In the table, 12 crystals that contain lead appear with their effective electron mass, mean nearest-neighbour distance and minimum direct gap. Each value was calculated with r2SCAN in the unnamed plane-wave code. Whether all of these crystals can actually be made was not settled by the calculations, and some of them exist only on paper.

| crystal | structure | electron mass (mₑ) | mean nearest-neighbour distance (Å) | minimum direct gap (eV) |
|---|---|---|---|---|
| HfAl2PbO6 | R32 | 0.93 | 1.9704 | 3.6 |
| TiSnPb2O6 | P4mm | 0.53 | 2.0509 | 2.7 |
| SrSn2PbO6 | Pmm2 | 0.27 | 2.1539 | 2.9 |
| ScPb2SbO6 | P4/mmm | 0.30 | 2.1569 | 2.8 |
| ScTaPb2O6 | Fm-3m | 0.29 | 2.1709 | 3.1 |
| Hf3SnPb2O9 | P-3m1 | 0.29 | 2.1963 | 2.6 |
| BaSrZrPbO6 | Pmmm | 0.31 | 2.2605 | 2.5 |
| BaZr2PbO6 | Fm-3m | 0.39 | 2.2645 | 3.6 |
| Sr3PbO4 | Pm-3m | 0.35 | 2.5847 | 1.8 |
| Cd2Pb2TeS3 | R3m | 0.66 | 2.7006 | 1.1 |
| InPbAsSe | R3m | 0.40 | 2.7331 | 1.0 |
| Pb3SeS2 | I4/mmm | 0.17 | 2.9790 | 0.6 |

The effective electron mass was largest for HfAl2PbO6 and smallest for Pb3SeS2, with values of 0.93 mₑ and 0.17 mₑ. Comparing the columns for effective electron mass and mean nearest-neighbour distance revealed no clear tendency in either direction.